The table below covers 14 copper vacancies. The outward shift of the neighbours and maximum shift of a host atom in it were calculated with PET-OMat-S, using UPET.

```
crystal	crystal structure	defect	mean outward shift of neighbours (Å)	max. shift of a host atom (Å)
CuPt	R-3m	Cu vacancy, cell of 31 atoms	-0.02	0.02
Cu	hcp	Cu vacancy, cell of 35 atoms	-0.03	0.03
LuCu5	F-43m	Cu vacancy (16-fold site), cell of 23 atoms	0.02	0.03
Cu7Ir	P4/mmm	Cu vacancy (site 3 of 4), cell of 31 atoms	-0.03	0.04
Al2CoCu	P4/mmm	Cu vacancy, cell of 31 atoms	-0.02	0.05
Co2Cu2SbAs	P4mm	Cu vacancy (next to 4 As, 4 Co and 1 Sb), cell of 23 atoms	-0.02	0.06
VCu3S4	I-42m	Cu vacancy (site 1 of 2), cell of 31 atoms	0.01	0.06
NbCu3Se2S2	Cmm2	Cu vacancy (site 2 of 2), cell of 31 atoms	0.03	0.08
InCuSe2	P-4m2	Cu vacancy, cell of 31 atoms	-0.06	0.08
Cr2CuS4	spinel	Cu vacancy, cell of 27 atoms	-0.04	0.09
CrCuS2	R3m	Cu vacancy, cell of 27 atoms	0.01	0.10
ScInCu2O4	P-3m1	Cu vacancy, cell of 31 atoms	0.08	0.11
Cu5AgSn2	Pmm2	Cu vacancy (site 3 of 3), cell of 31 atoms	-0.02	0.33
CoCuSi4	R-3m	Cu vacancy, cell of 23 atoms	-0.10	0.33
```

For outward shift of the neighbours and maximum shift of a host atom, there's no clear pattern across the table.